Results for crystals that contain manganese: volume per atom, density and degree of spin polarisation near the Fermi level

We calculated volume per atom, density and degree of spin polarisation near the Fermi level for 13 crystals that contain manganese. All values come from PBEsol calculations carried out in VASP 6.6.1.

\begin{tabular}{lrrr}
\hline
crystal & volume per atom (Å³) & density (g/cm³) & degree of spin polarisation (\%) \\
\hline
SrMn2O3 (Cmmm) & 13.0 & 5.2 & 38.79 \\
MnBeN2 (P6\_3/mmc) & 7.0 & 5.4 & 97.58 \\
MnGaCu2Se4 (I-4) & 21.3 & 5.5 & 99.90 \\
BaMnO3 (cubic perovskite) & 11.9 & 6.7 & 99.36 \\
Mn3NiO (P4/mmm) & 10.7 & 7.4 & 33.32 \\
MnFe7 (Cmmm) & 10.8 & 8.6 & 45.62 \\
Mn5Co4Pd (P4/m) & 11.8 & 8.7 & 76.27 \\
MnPdGe (P-62m) & 14.3 & 9.1 & 37.54 \\
MnFe5Co2NiPt (Pm) & 11.5 & 10.2 & 20.89 \\
MnFe2Ni5Pt2 (P4mm) & 11.9 & 11.9 & 36.76 \\
MnOsSn (P6\_3/mmc) & 16.0 & 12.6 & 9.92 \\
MnNi5Pt2 (Cmmm) & 11.9 & 12.9 & 42.49 \\
MnFePt2 (Pmmm) & 13.6 & 15.3 & 13.61 \\
\hline
\end{tabular}

Among these crystals, MnGaCu2Se4 has the highest degree of spin polarisation near the Fermi level, 99.90 %, and MnOsSn has the lowest, 9.92 %. Crystals with a higher density tend to have a lower degree of spin polarisation near the Fermi level, though not in every case. The comparison of MnNi5Pt2 with Mn3NiO runs against the tendency: the density of MnNi5Pt2 is higher (12.9 g/cm³ against 7.4 g/cm³), whereas its degree of spin polarisation near the Fermi level is higher (42.49 % against 33.32 %). Averaged over the 4 crystals that contain platinum, the degree of spin polarisation near the Fermi level is 28.44 %, while the remaining crystals average 59.81 %.